Calculated maximum atomic spin moments of crystals that contain carbon

Here we compare 6 crystals that contain carbon by their maximum atomic spin moments. The values are not measured but calculated, with SCAN in VASP. The mean atomic mass is not a result of the calculations. It follows directly from the chemical formula.

```
crystal  structure  max. spin moment of an atom (μB)  mean atomic mass (u)
TaRuC2      P4/mmm                             0.692                  76.5
Zr3VCN3       Amm2                             1.629                  47.3
Hf3VCN3       Amm2                             1.670                  80.1
NbCrCN         R3m                             2.461                  42.7
Cr4CN3       Pm-3m                             2.779                  32.8
MnCO3         R-3c                             4.583                  23.0
```

The largest maximum atomic spin moment in the table belongs to MnCO3, at 4.583 μB, and the smallest to TaRuC2, at 0.692 μB. There is a tendency for mean atomic mass and maximum atomic spin moment to run in opposite directions: a higher mean atomic mass generally comes with a smaller maximum atomic spin moment. Not every pair fits, however. For Hf3VCN3 and TaRuC2 the mean atomic mass is 80.1 u and 76.5 u, and the maximum atomic spin moment is 1.670 μB and 0.692 μB, so the higher mean atomic mass here goes with the larger maximum atomic spin moment. The calculations leave open whether each of these crystals can be made, and some of them have so far existed only on paper.